The following table collects the calculated change in volume per atom, substitution energy and distance to the site's neighbours of 12 hafnium-doped crystals. The calculations were carried out in UPET at the PET-OMat-S level.

```
crystal   crystal structure                      defect  change in volume (%)  substitution energy (eV)  mean distance to neighbours (Å)
LiZrAlPd              F-43m  Hf-doped, cell of 32 atoms                 -0.24                     0.126                            2.741
ZrV2            cubic Laves  Hf-doped, cell of 24 atoms                 -0.19                    -0.055                            3.060
CuInS2                I-42d  Hf-doped, cell of 32 atoms                 -0.03                    -1.341                            2.436
Sc5GaN6               P-3m1  Hf-doped, cell of 48 atoms                  0.14                    -0.505                            2.221
Ti5NbN6               P-3m1  Hf-doped, cell of 48 atoms                  0.34                    -1.649                            2.210
TaNbC2                P-3m1  Hf-doped, cell of 32 atoms                  0.54                    -0.648                            2.213
Nb3Al                 Pm-3n  Hf-doped, cell of 32 atoms                  0.69                     0.061                            3.063
TaAl3                I4/mmm  Hf-doped, cell of 36 atoms                  0.84                    -0.152                            2.856
TaSiAs               P4/nmm  Hf-doped, cell of 24 atoms                  1.02                    -0.590                            2.741
TiNbGe4                Amm2  Hf-doped, cell of 30 atoms                  1.12                    -0.085                            2.840
TiS2                  Fd-3m  Hf-doped, cell of 48 atoms                  1.16                    -0.827                            2.531
Ti5Ge3             P6_3/mcm  Hf-doped, cell of 32 atoms                  1.34                     0.541                            2.728
```

Of all crystals listed, Hf-doped Ti5Ge3 has the highest substitution energy (0.541 eV) and Hf-doped Ti5NbN6 the lowest (-1.649 eV). Crystals with a higher substitution energy tend to have a larger distance to the site's neighbours as well. A counterexample is provided by Hf-doped Ti5Ge3 and Hf-doped TaAl3. The substitution energy is 0.541 eV for Hf-doped Ti5Ge3 and -0.152 eV for Hf-doped TaAl3, so that of Hf-doped Ti5Ge3 is higher. The distance to the site's neighbours is 2.728 Å for Hf-doped Ti5Ge3 and 2.856 Å for Hf-doped TaAl3, so that of Hf-doped Ti5Ge3 is smaller. A mean substitution energy of 0.012 eV is found for the 3 crystals that contain aluminium, and one of -0.573 eV for the rest. Only neutral defects are treated, and the pure elements serve as the source and sink of the exchanged atoms.